The table lists mean nearest-neighbour distance, density and formation energy for 9 crystals that contain strontium, calculated with PBE in GPAW 26.7.0. The formula alone fixes the mean atomic mass, so no calculation enters that column.

\begin{tabular}{lrrrrr}
\hline
crystal & structure & mean atomic mass (u) & mean nearest-neighbour distance (Å) & density (g/cm³) & formation energy (eV/atom) \\
\hline
Sr2TaBiO6 & P4/mmm & 66.12 & 2.25 & 7.03 & -2.28 \\
BaSrAl8 & Cmmm & 44.08 & 2.84 & 3.17 & -0.24 \\
Sr4Pb3 & I-43d & 138.87 & 3.46 & 5.93 & -0.42 \\
SrTiAl2O6 & Imm2 & 28.54 & 1.93 & 4.52 & -2.83 \\
Ba2SrTi4PbO12 & Cm & 47.65 & 2.04 & 6.06 & -2.88 \\
BaSrHfSnO6 & I-4 & 61.81 & 2.22 & 7.17 & -2.76 \\
BaSrTi2O6 & Amm2 & 41.67 & 2.08 & 5.37 & -3.09 \\
SrCaCu2Bi4 & P4mm & 136.34 & 3.03 & 8.24 & -0.37 \\
SrMgS2 & R-3m & 44.01 & 2.77 & 3.24 & -1.73 \\
\hline
\end{tabular}

At the top in density stands SrCaCu2Bi4 with 8.24 g/cm³, at the bottom BaSrAl8 with 3.17 g/cm³. Crystals with a higher mean atomic mass tend to have a higher density as well. Not every pair follows the rule. The mean atomic mass of Sr4Pb3 is higher than that of BaSrHfSnO6, 138.87 u against 61.81 u, yet its density, 5.93 g/cm³, is lower than that of BaSrHfSnO6, 7.17 g/cm³. The volume per atom explains why Sr4Pb3 is less dense than BaSrHfSnO6 despite its heavier atoms. It reaches 38.9 Å³ for Sr4Pb3 and only 14.3 Å³ for BaSrHfSnO6. Density is mean atomic mass divided by this volume, so the volume difference decides the result. Compare Sr4Pb3 and SrCaCu2Bi4. Their mean atomic masses nearly match at 138.87 u and 136.34 u, while their densities stand clearly apart at 5.93 g/cm³ and 8.24 g/cm³.